The table below lists the shear modulus and band gap of 8 crystals that contain sulfur, all calculated with WC in GPAW.

| crystal | structure | shear modulus (GPa) | band gap (eV) |
|---|---|---|---|
| CeS | rock salt | 51 | 0.00 |
| WS3 | ReO3 type | 43 | 0.00 |
| LaS | rock salt | 43 | 0.00 |
| BaS | rock salt | 27 | 1.97 |
| Al2TeSeS | Cc | 18 | 2.45 |
| AlGaTeSeS | Cc | 18 | 1.79 |
| MgS | zinc blende | 18 | 3.30 |
| Mg2SeS | P-4m2 | 16 | 2.69 |

- Sorting the table by band gap reveals a broad trend: crystals with a larger band gap mostly have a lower shear modulus.
- One pair that goes against it is BaS and AlGaTeSeS. Although BaS has the larger band gap, 1.97 eV compared with 1.79 eV, its shear modulus of 27 GPa is higher than the 18 GPa of AlGaTeSeS.
- Averaged over the 3 crystals that contain selenium, the shear modulus comes to 17 GPa. For the others it is 36 GPa.

With WC, calculated band gaps usually come out smaller than in measurements.